### Defect formation energy and maximum atomic spin moment of zirconium vacancies in crystals that contain oxygen

Recorded below are the defect formation energy and maximum atomic spin moment of 8 zirconium vacancies in crystals that contain oxygen. Every value was calculated with PBE using Quantum ESPRESSO 7.5.

```
crystal    crystal structure                                                                 defect  defect formation energy (eV)  max. spin moment of an atom (μB)
Zr2HfSiO8               Cmm2                             Zr vacancy (site 2 of 2), cell of 23 atoms                        14.209                             0.636
ZrCd2O4               spinel                                           Zr vacancy, cell of 27 atoms                        14.247                             0.722
Ba2ZrSnO6             P4/mmm                                           Zr vacancy, cell of 39 atoms                        15.609                             0.414
Li2ZrTeO6                 R3                                           Zr vacancy, cell of 39 atoms                        15.642                             0.529
Zr3HfO8                P-4m2                             Zr vacancy (site 1 of 2), cell of 47 atoms                        15.896                             0.623
BaZrO3                  Cmmm  Zr vacancy, +0.8% biaxial strain in the (110) plane, cell of 29 atoms                        16.035                             0.419
ZrSiO4                I4_1/a                                           Zr vacancy, cell of 23 atoms                        16.318                             0.445
ZrO2                    Pbcn                                           Zr vacancy, cell of 23 atoms                        16.773                             0.664
```

No crystal in the table exceeds the Zr vacancy in ZrO2 in defect formation energy (16.773 eV), and none falls below the Zr vacancy in Zr2HfSiO8 (14.209 eV). Between maximum atomic spin moment and defect formation energy the table reveals no consistent trend.

The defects considered carry no charge. Their energies are stated for atoms exchanged with the pure elements.